**Table of crystals that contain manganese with maximum atomic spin moment and mean nearest-neighbour distance**

The table below lists the maximum atomic spin moment and mean nearest-neighbour distance of 8 crystals that contain manganese, all calculated with PW91 in GPAW 26.7.0.

| crystal | structure | max. spin moment of an atom (μB) | mean nearest-neighbour distance (Å) |
|---|---|---|---|
| MnPd | CsCl type | 3.79 | 2.691 |
| MnRh2Sn | Heusler | 3.71 | 2.729 |
| Mg2MnIn | Heusler | 3.57 | 2.958 |
| MnInCu2 | Heusler | 3.55 | 2.686 |
| NbMnRu2 | Heusler | 3.38 | 2.681 |
| MnNi2Ge | Heusler | 3.32 | 2.515 |
| MnGa | P4/mmm | 2.47 | 2.651 |
| MnB2 | P6/mmm | 1.80 | 1.906 |

In this set, MnPd has the largest maximum atomic spin moment, 3.79 μB, and MnB2 the smallest, 1.80 μB. Mean nearest-neighbour distance and maximum atomic spin moment broadly move in the same direction in this set: a larger mean nearest-neighbour distance tends to come with a larger maximum atomic spin moment. For Mg2MnIn and MnPd, the mean nearest-neighbour distance is 2.958 Å and 2.691 Å, and the maximum atomic spin moment is 3.57 μB and 3.79 μB. Here the crystal with the larger mean nearest-neighbour distance has the smaller maximum atomic spin moment, against the tendency. Compare NbMnRu2 and MnGa. Their mean nearest-neighbour distance is almost equal, 2.681 Å and 2.651 Å, while the maximum atomic spin moment is 3.38 μB for NbMnRu2 and 2.47 μB for MnGa.